### Films with (100) faces: surface energy and minimum direct gap

This table gives calculated surface energy and minimum direct gap for 10 films with (100) faces. The calculations used PBE and were run in Quantum ESPRESSO 7.5.

```
crystal,crystal structure,film,surface energy (J/m²),minimum direct gap (eV)
ZrO2(100),P4_2/mnm,9.8 Å,1.03,3.9
CdHg4S5(100),I-4m2,8.5 Å,0.19,0.8
Nb2O5(100),C2/m,6.5 Å,0.63,2.9
GaIn2N3(100),Cmc2_1,5.2 Å,1.44,0.2
Na2LiCo3O6(100),C2/m,18.9 Å,0.69,0.7
AuPS4(100),I-4,9.8 Å,-0.26,0.9
Al4GaP5(100),I-4m2,5.8 Å,0.93,0.6
AgInTe2(100),P-42_1m,11.0 Å,0.12,0.5
Na2BiSbO4(100),C2,8.8 Å,0.40,1.8
ZnCdTe2(100),Pmn2_1,4.5 Å,0.15,2.4
```

By minimum direct gap, ZrO2(100) comes out on top with 3.9 eV and GaIn2N3(100) at the bottom with 0.2 eV. In this set, the minimum direct gap and the surface energy seem to vary independently of each other. The 4 crystals that contain oxygen have a mean minimum direct gap of 2.3 eV, the rest one of 0.9 eV.